The following table gives maximum atomic spin moments for 10 crystals of space group C2/m. These are calculated values, obtained with VASP 6.6.1 at the r2SCAN level. All structures were first relaxed at the PBE+U level. The mean atomic mass column comes from the formula alone and involves no calculation. These results say nothing about whether every crystal listed can be synthesised. Some are known only from calculation.

| crystal | max. spin moment of an atom (μB) | mean atomic mass (u) |
|---|---|---|
| TaNbCo2O8 | 0.00 | 43 |
| Li2V6O13 | 1.30 | 25 |
| KNa7Ni2O6 | 1.47 | 26 |
| K3NiO3 | 1.82 | 32 |
| Li3VP2O8 | 1.87 | 19 |
| Na3Cr6O13 | 2.56 | 27 |
| Sr2FeSb2O8 | 3.67 | 46 |
| Fe3OF5 | 4.05 | 31 |
| Na3V2FeO6 | 4.06 | 27 |
| Mg2Cr3FeO8 | 4.13 | 28 |

The largest maximum atomic spin moment belongs to Mg2Cr3FeO8 (4.13 μB) and the smallest to TaNbCo2O8 (0.00 μB). The maximum atomic spin moment shows no clear dependence on the mean atomic mass in these results. The 4 crystals that contain iron have a mean maximum atomic spin moment of 3.98 μB, against 1.50 μB for the remainder.